The density, lattice parameter c and volume per atom given below were computed for 9 crystals of space group P2/c at the SevenNet-l3i5+D3(BJ) level, with SevenNet 0.13.0 used for all runs.

```
crystal    density (g/cm³)   c (Å)  volume per atom (Å³)
ZnWO4                7.650  5.0246                11.332
ZrHfO4               6.447  6.0260                14.326
TaVBi2O8             7.103  6.2066                15.154
TaBi2PO8             7.284  6.1526                14.398
TaBi2SbO8            7.439  6.2701                15.786
HfGeO4               7.124  5.6474                12.242
SnCl4                3.172  6.2146                27.273
HfCl4                3.896  6.1866                27.301
TaBi2AsO8            7.354  6.2127                15.089
```

On the whole, volume per atom increases along with lattice parameter c: where the lattice parameter c is larger, the volume per atom is usually larger too. A counterexample is given by TaBi2SbO8 and HfCl4. Although TaBi2SbO8 has the larger lattice parameter c (6.2701 Å against 6.1866 Å), a smaller volume per atom is obtained for it (15.786 Å³ against 27.301 Å³). Of all entries, HfCl4 has the largest volume per atom, at 27.301 Å³, while ZnWO4 has the smallest volume per atom, at 11.332 Å³.

These results say nothing about whether all the crystals can be produced. Some of them are purely hypothetical.